Calculated maximum atomic spin moment and gap between filled and empty levels of point defects in crystals that contain zirconium

Calculations with HSE06@PBE in GPAW 26.7.0 give the maximum atomic spin moment and gap between filled and empty levels of the 13 point defects in crystals that contain zirconium listed here. The crystal structures had been relaxed with PBE before these calculations.

| crystal | crystal structure | defect | max. spin moment of an atom (μB) | gap between filled and empty levels (eV) |
|---|---|---|---|---|
| ZrHfO4 | P-4m2 | 12.5% F | 0.24 | 1.000 |
| ZrO2 | P2_1/c | Cl-doped, cell of 24 atoms | 0.20 | 0.801 |
| Li2ZrWO6 | R3 | 8.33% N | 0.25 | 1.343 |
| Zr2HfSiO8 | Cmmm | Nb-doped, cell of 48 atoms | 0.66 | 2.044 |
| BaZrO3 | R-3m | 14.3% Bi, −2% biaxial strain in the (111) plane | 0.20 | 1.154 |
| Zr3HfO8 | I-42m | F interstitial, cell of 25 atoms | 0.31 | 3.091 |
| Zr3Si3N8 | R3 | B-doped, cell of 28 atoms | 0.20 | 0.979 |
| ZrHf3O8 | Pmm2 | N-doped, cell of 24 atoms | 0.23 | 1.656 |
| Ba2ZrHfO6 | P4/mmm | P-doped, cell of 30 atoms | 0.25 | 1.119 |
| ZrSiO4 | I4_1/amd | N-doped, cell of 36 atoms | 0.27 | 2.352 |
| ZrHfSi2O8 | I-4m2 | B-doped, cell of 48 atoms | 0.13 | 0.957 |
| ZrP2O7 | Pa-3 | Cl-doped, cell of 40 atoms | 0.23 | 1.688 |
| ZrSi5N8 | I-4 | N interstitial, cell of 29 atoms | 0.15 | 1.442 |

Among these crystals, the gap between filled and empty levels is largest for the F interstitial in Zr3HfO8 and smallest for Cl-doped ZrO2, at 3.091 eV and 0.801 eV respectively. As a rule, the crystals with the larger maximum atomic spin moment are also those whose gap between filled and empty levels is larger. ZrHfO4 with 12.5% F and the N interstitial in ZrSi5N8 go against this tendency. The maximum atomic spin moment of ZrHfO4 with 12.5% F is larger (0.24 μB against 0.15 μB), while its gap between filled and empty levels is smaller: 1.000 eV against 1.442 eV. The same holds for Li2ZrWO6 with 8.33% N and Cl-doped ZrP2O7: although Li2ZrWO6 with 8.33% N has a larger maximum atomic spin moment, 0.25 μB compared with 0.23 μB, its gap between filled and empty levels (1.343 eV) is smaller than that of Cl-doped ZrP2O7 (1.688 eV).